### Transverse speed of sound and density of crystals that contain iodine

For 19 crystals that contain iodine, the transverse speed of sound and density below were calculated with PET-OMAD-S using UPET.

```
crystal       structure  transverse speed of sound (km/s)  density (g/cm³)
Cu4IBr3           P-43m                              1.50             5.62
BaICl            P4/nmm                              1.56             4.84
K3NaI4            Pm-3m                              1.36             3.31
CsRbGeI5Br         Imm2                              0.94             4.84
Cs3RbI4           Pm-3m                              1.02             3.81
CsI           rock salt                              0.98             3.88
AgI         zinc blende                              0.90             5.77
InTlAg2I4          I422                              1.06             6.86
Rb4IF3            Pm-3m                              1.70             3.37
Sr2IN              R-3m                              2.29             5.04
Pb4IBr7              Cm                              1.00             5.67
MgScSe2I          I-4m2                              1.87             4.08
SrI2           fluorite                              1.32             4.60
Cs3NaI4           Pm-3m                              1.11             3.74
CsGeI3              R3m                              1.28             4.79
Li4IBr3           Pm-3m                              2.13             3.82
CsRb3I4           Pm-3m                              1.10             3.69
Ba4ICl7              Pm                              1.66             4.31
LiI         zinc blende                              0.77             3.51
```

Across these crystals, density and transverse speed of sound vary without a clear connection. The density ranges from 3.31 g/cm³ for K3NaI4 to 6.86 g/cm³ for InTlAg2I4.